The following 13 crystals that contain tungsten were calculated with PBEsol. The program was the unnamed code. The table shows their shortest interatomic distances. Unlike the other columns, the mean atomic mass requires no calculation. The formula determines it.

```
crystal  structure  mean atomic mass (u)  shortest distance (Å)
WN           P-6m2                  98.9                  2.181
La2WN4      I4/mmm                  74.0                  1.980
Co3W      P6_3/mmc                  90.2                  2.448
W2C          P-3m1                 126.6                  2.101
WSe2      P6_3/mmc                 113.9                  2.511
LaWN3         Amm2                  73.0                  1.836
WTe2         Fm-3m                 146.3                  2.846
W3N4         Pm-3m                  86.8                  2.090
WOF4            I4                  46.0                  1.734
YWN3           R3c                  63.0                  1.887
WP2         Cmc2_1                  81.9                  2.161
Co7W6         R-3m                 116.6                  2.347
AlWB          Cmcm                  73.9                  1.820
```

The shortest interatomic distance reaches its maximum for WTe2 and its minimum for WOF4. The two values are 2.846 Å and 1.734 Å. A trend is visible. Crystals with a larger shortest interatomic distance mostly show a higher mean atomic mass.

Not every pair follows this. Co3W has a shortest interatomic distance of 2.448 Å, and W2C one of 2.101 Å. The mean atomic mass of Co3W is lower, however, at 90.2 u compared with 126.6 u. Another exception appears when YWN3 is compared with AlWB. YWN3 has a larger shortest interatomic distance (1.887 Å against 1.820 Å). Its mean atomic mass is still lower (63.0 u against 73.9 u).